Minimum direct gap, density and maximum zone-centre phonon frequency without LO shift of crystals that contain cadmium

I calculated minimum direct gap, density and maximum zone-centre phonon frequency without LO shift for 9 crystals that contain cadmium with PBEsol, using the unnamed code. The results are collected in the table below.

| crystal | structure | minimum direct gap (eV) | density (g/cm³) | max. phonon at Γ, no LO shift (cm⁻¹) |
|---|---|---|---|---|
| Cd4HgSe5 | I-4 | 0.17 | 6.140 | 189.7 |
| Cd2Ge2AsP3 | C2 | 0.52 | 4.901 | 370.2 |
| Cd5Se2S3 | R3m | 0.64 | 5.208 | 289.1 |
| CdS | P3_121 | 0.97 | 5.488 | 294.1 |
| Cd4Pb2SeS5 | P3m1 | 1.12 | 5.441 | 292.8 |
| MgCd2HgS4 | I-42m | 1.12 | 4.943 | 342.4 |
| CdZnS2 | P3m1 | 1.23 | 4.591 | 334.9 |
| CdPbSeS | Pmm2 | 1.26 | 5.727 | 233.7 |
| Mg4CdSe2S3 | R3m | 2.06 | 3.162 | 385.5 |

The highest density in the table belongs to Cd4HgSe5 (6.140 g/cm³), the lowest to Mg4CdSe2S3 (3.162 g/cm³). On the whole, a higher density goes with a lower maximum zone-centre phonon frequency without LO shift in this table. An exception is CdS: its density (5.488 g/cm³) is higher than that of Cd5Se2S3 (5.208 g/cm³), yet its maximum zone-centre phonon frequency without LO shift (294.1 cm⁻¹) is higher than that of Cd5Se2S3 (289.1 cm⁻¹).